# Log entry: densities of crystals of three elements

This entry collects densities of 11 crystals of three elements. We calculated everything with r2SCAN+D3(BJ)-ATM, using the unnamed plane-wave code. The mean atomic mass is not a calculated result. It follows directly from the formula.

| crystal | mean atomic mass (u) | density (g/cm³) |
|---|---|---|
| AlCuSe2 (I-42d) | 62.1 | 4.83 |
| H10C15O2 (P-1) | 8.2 | 1.46 |
| W3SnS8 (Imm2) | 77.2 | 6.59 |
| GaIn5N6 (P31m) | 60.7 | 6.85 |
| Zr2SO3 (Pmn2_1) | 43.8 | 6.07 |
| InCuSe2 (I-42d) | 84.1 | 5.75 |
| ZnCO3 (R-3c) | 25.1 | 4.48 |
| TiSi3O8 (I-42d) | 21.7 | 1.96 |
| Ga2SbP (P-4m2) | 73.0 | 5.05 |
| K3TaO8 (I-42m) | 35.5 | 3.99 |
| V2Pd3S8 (P-3m1) | 52.1 | 3.86 |

On the whole, crystals with a higher density also have a higher mean atomic mass, though not every pair follows this. Compare GaIn5N6 with InCuSe2: density is 6.85 g/cm³ and 5.75 g/cm³, mean atomic mass is 60.7 u and 84.1 u. So GaIn5N6 has the higher density but the lower mean atomic mass.

InCuSe2 has the heavier atoms, yet it is less dense than GaIn5N6. The reason is that they take up more room, 24.263 Å³ per atom against 14.700 Å³, and density is mean atomic mass divided by volume per atom. The density runs from 1.46 g/cm³ for H10C15O2 up to 6.85 g/cm³ for GaIn5N6.